The following density and mean nearest-neighbour distance values were obtained from UPET calculations with PET-OMat-S. The set comprised 20 crystals that contain aluminium. No calculation was needed for the mean atomic mass, which followed from the formula.

```
crystal	structure	density (g/cm³)	mean atomic mass (u)	mean nearest-neighbour distance (Å)
Al3InN4	P6_3mc	4.42	31.5	1.9401
AlW3C2	P6_3/mmc	13.33	100.4	2.2456
Mn2AlCo4Ge	P4/mmm	7.94	55.7	2.4705
Al2In2SbAs2P	Pmm2	4.49	73.3	2.5334
AlNiRhRu	F-43m	9.18	72.4	2.5723
GaAlSb2	Pmn2_1	4.69	85.1	2.6913
Ga3AlAs4	R3m	4.68	67.0	2.4876
AlIn3N4	Pm-3m	7.33	53.4	2.2959
AlCo2Ge2	P-3m1	7.04	58.0	2.3960
AlH3	Fd-3m	1.07	7.5	1.7236
La3Al2FeO9	P4/mmm	6.61	44.7	2.0614
Al2InBiAs2	P3m1	5.18	87.9	2.5944
Al7As4P3	C2	3.09	41.5	2.4142
Al2CoPt	P4/mmm	9.66	77.0	2.5496
TaAlSn2O6	P4/mmm	7.29	54.1	2.0840
Al2CuAg	Heusler	6.25	56.3	2.6886
AlGa2InSb4	P1	5.05	96.0	2.7135
TaAlN2	P-6	9.10	59.0	2.0272
VMn2Al	Heusler	6.34	47.0	2.5182
Al2NiCu2Rh3	Fmm2	8.69	68.6	2.5750
```

Crystals with a higher mean atomic mass generally had a larger mean nearest-neighbour distance as well. AlW3C2 and Al2CuAg went against this trend. AlW3C2 had the higher mean atomic mass of the two (100.4 u against 56.3 u), yet its mean nearest-neighbour distance was smaller: 2.2456 Å against 2.6886 Å. The tendency also failed for TaAlN2 compared with Al7As4P3. The mean atomic mass was higher for TaAlN2, at 59.0 u against 41.5 u for Al7As4P3, and yet the mean nearest-neighbour distance of TaAlN2, at 2.0272 Å, was smaller than the 2.4142 Å of Al7As4P3. The results said nothing about whether all of these crystals could be made. Several were purely hypothetical.